# Maximum atomic spin moment and density of states near the Fermi level of point defects in crystals that contain oxygen

VASP calculations at the r2SCAN level gave the maximum atomic spin moment and density of states near the Fermi level of the 7 point defects in crystals that contain oxygen listed here.

```
crystal	crystal structure	defect	max. spin moment of an atom (μB)	DOS within 0.4 eV of the Fermi level (states/eV per atom)
VO2	P4_2/mnm	C-doped, cell of 24 atoms	1.27	0.33
Mn2ZnO6	P-31m	Mn vacancy, cell of 26 atoms	2.59	0.32
TiV3O8	Cmmm	Cl-doped, cell of 24 atoms	1.28	0.26
Ba2CoWO6	Fm-3m	Sb-doped, cell of 40 atoms	2.49	0.23
CaNi3O4	Pm-3n	Ni vacancy, cell of 31 atoms	1.11	0.20
BaFeO3	P6_3/mmc	Mn-doped, cell of 30 atoms	3.90	0.17
HfTi2VO8	Cmm2	Bi-doped, cell of 24 atoms	0.91	0.06
```

There is no evident relation between maximum atomic spin moment and density of states near the Fermi level in these data. The maximum atomic spin moment ranges from 0.91 μB for Bi-doped HfTi2VO8 to 3.90 μB for Mn-doped BaFeO3. Mean maximum atomic spin moment: 1.15 μB for the 3 crystals that contain vanadium, 2.52 μB for the rest.